### Calculated elastic constant C11 and elastic constant C13 of crystals of space group P4/nmm

This section collects elastic constant C11 and elastic constant C13 for 10 crystals of space group P4/nmm. The values are results of PET-OMAD-S calculations carried out with UPET 0.3.1.

```
crystal   C11 (GPa)  C13 (GPa)
KMgBi            45      10.73
WSe3             69      11.54
LiZn2Al2         47      38.56
SrZnSbF          97      39.02
LiAl2Ag2         36      64.75
TaAlN           396      71.19
AlWN            439      90.42
TiPdGe          149      96.43
ZrVN            360     107.30
TaNb            194     143.89
```

The elastic constant C13 and the elastic constant C11 tend to rise together: a higher elastic constant C13 usually comes with a higher elastic constant C11. An exception is found in LiAl2Ag2 and WSe3. The elastic constant C13 is 64.75 GPa for LiAl2Ag2 and 11.54 GPa for WSe3, so LiAl2Ag2 has the higher elastic constant C13, while its elastic constant C11, 36 GPa, is lower than that of WSe3, 69 GPa. The comparison of TaNb with AlWN also runs against the tendency. Although the elastic constant C13 of TaNb is higher (143.89 GPa against 90.42 GPa), its elastic constant C11 of 194 GPa is lower than the 439 GPa found for AlWN. The mean elastic constant C11 is 91 GPa for the crystals outside the group of 3 that contain nitrogen, and 398 GPa within that group. The highest elastic constant C11 in the table belongs to AlWN, at 439 GPa, and the lowest to LiAl2Ag2, at 36 GPa.